Table of densities for crystals that contain hafnium

This table reports the densities of 10 crystals that contain hafnium, calculated with PW91 using GPAW 26.7.0. The mean atomic mass is not a calculated result but follows directly from the chemical formula.

| crystal | mean atomic mass (u) | density (g/cm³) |
|---|---|---|
| HfO2 (fluorite) | 70.2 | 10.60 |
| HfNiSn (half-Heusler) | 118.6 | 10.34 |
| HfNiSi (half-Heusler) | 88.4 | 9.06 |
| HfTiC2 (P4/mmm) | 62.6 | 9.03 |
| SrHfO3 (cubic perovskite) | 62.8 | 7.29 |
| HfAl2 (P6/mmm) | 77.5 | 7.24 |
| Sr2HfTiO6 (Fm-3m) | 49.8 | 6.25 |
| KScHf2O6 (Pmm2) | 53.7 | 6.15 |
| Zr3HfS8 (P-4m2) | 59.1 | 4.74 |
| HfSi2O6 (C222) | 36.7 | 3.50 |

At the upper end of the range of density lies HfO2 with 10.60 g/cm³, and at the lower end HfSi2O6 with 3.50 g/cm³. Crystals with a higher mean atomic mass tend to have a higher density as well. One deviation concerns HfNiSi and HfO2, where the mean atomic mass is higher for HfNiSi (88.4 u, compared with 70.2 u for HfO2) but the density of HfNiSi (9.06 g/cm³) is lower than that of HfO2 (10.60 g/cm³). Because density equals the mean atomic mass divided by the volume per atom, HfNiSi can be less dense than HfO2 while having heavier atoms. Each atom of HfNiSi occupies 16.20 Å³ against 10.99 Å³, and this accounts for the difference. Likewise, HfAl2 shows the higher mean atomic mass when compared with HfTiC2 (77.5 u and 62.6 u, respectively), but its density is lower (7.24 g/cm³ against 9.03 g/cm³). Despite its heavier atoms, HfAl2 is less dense than HfTiC2. The reason is the larger room each atom of HfAl2 occupies, 17.77 Å³ compared with 11.52 Å³, since density is mean atomic mass over volume per atom.